**Computed values for crystals that contain ruthenium: Fermi velocity and density of states near the Fermi level**

Using SIESTA with vdW-DF-cx, the Fermi velocity and density of states near the Fermi level were calculated for 6 crystals that contain ruthenium, and the results are gathered in the table. The structures used here come from a prior relaxation with PBE. Only the mean atomic mass is not computed here. It is fixed by the formula of each crystal.

```json
[
  {"crystal": "IrRu2", "structure": "CdI2 type", "mean Fermi velocity (×10⁵ m/s)": 5.8, "DOS within 0.2 eV of the Fermi level (states/eV per atom)": 0.97, "mean atomic mass (u)": 131},
  {"crystal": "Al2NiRu", "structure": "P4/mmm", "mean Fermi velocity (×10⁵ m/s)": 5.3, "DOS within 0.2 eV of the Fermi level (states/eV per atom)": 0.35, "mean atomic mass (u)": 53},
  {"crystal": "TaCoIrRu", "structure": "Pmmm", "mean Fermi velocity (×10⁵ m/s)": 3.9, "DOS within 0.2 eV of the Fermi level (states/eV per atom)": 0.86, "mean atomic mass (u)": 133},
  {"crystal": "NiRu2", "structure": "CdI2 type", "mean Fermi velocity (×10⁵ m/s)": 3.6, "DOS within 0.2 eV of the Fermi level (states/eV per atom)": 1.43, "mean atomic mass (u)": 87},
  {"crystal": "PtRu2", "structure": "CdI2 type", "mean Fermi velocity (×10⁵ m/s)": 5.1, "DOS within 0.2 eV of the Fermi level (states/eV per atom)": 1.06, "mean atomic mass (u)": 132},
  {"crystal": "CoRu2", "structure": "CdI2 type", "mean Fermi velocity (×10⁵ m/s)": 3.8, "DOS within 0.2 eV of the Fermi level (states/eV per atom)": 1.46, "mean atomic mass (u)": 87}
]
```

The Fermi velocity spans from 3.6 ×10⁵ m/s for NiRu2 up to 5.8 ×10⁵ m/s for IrRu2. Broadly, crystals with a higher density of states near the Fermi level tend to have a lower Fermi velocity. Still, there are departures from the trend, such as IrRu2 and Al2NiRu. Here IrRu2 has the higher density of states near the Fermi level, at 0.97 states/eV per atom against 0.35 states/eV per atom, while its Fermi velocity is higher, at 5.8 ×10⁵ m/s against 5.3 ×10⁵ m/s.